**Comparison of crystals of space group P4mm by density, bulk modulus and transverse speed of sound**

The density, bulk modulus and transverse speed of sound of 13 crystals of space group P4mm follow, all computed in the unnamed code with r2SCAN.

| crystal | density (g/cm³) | bulk modulus (GPa) | transverse speed of sound (km/s) |
|---|---|---|---|
| NbWSi3Ge | 8.35 | 195.5 | 4.441 |
| Al3CoNiRu | 6.82 | 194.1 | 4.220 |
| TaWSi2Ge2 | 10.64 | 192.1 | 3.915 |
| TiMoGe2 | 7.74 | 161.1 | 3.381 |
| TiAlIrRu | 10.94 | 239.3 | 3.299 |
| TaAlCoRu | 11.08 | 224.5 | 3.032 |
| PtRhIr2 | 19.73 | 320.6 | 2.933 |
| AlCuIrRu | 12.17 | 233.6 | 2.929 |
| CuPtIrRu | 16.74 | 268.5 | 2.904 |
| CuAgIrRu | 13.62 | 199.8 | 2.685 |
| PtRhMo2 | 13.53 | 272.1 | 2.655 |
| TiTaAlRu | 9.33 | 158.9 | 2.605 |
| Ta2SeSN2 | 10.37 | 206.0 | 2.500 |

Sorting by density roughly sorts by bulk modulus too: the higher the density, the higher the bulk modulus, on the whole. Not every pair follows the rule. The density of CuAgIrRu is higher than that of TiAlIrRu, 13.62 g/cm³ against 10.94 g/cm³, yet its bulk modulus, 199.8 GPa, is lower than that of TiAlIrRu, 239.3 GPa. Of all entries, PtRhIr2 has the highest bulk modulus, 320.6 GPa, and TiTaAlRu the lowest, 158.9 GPa.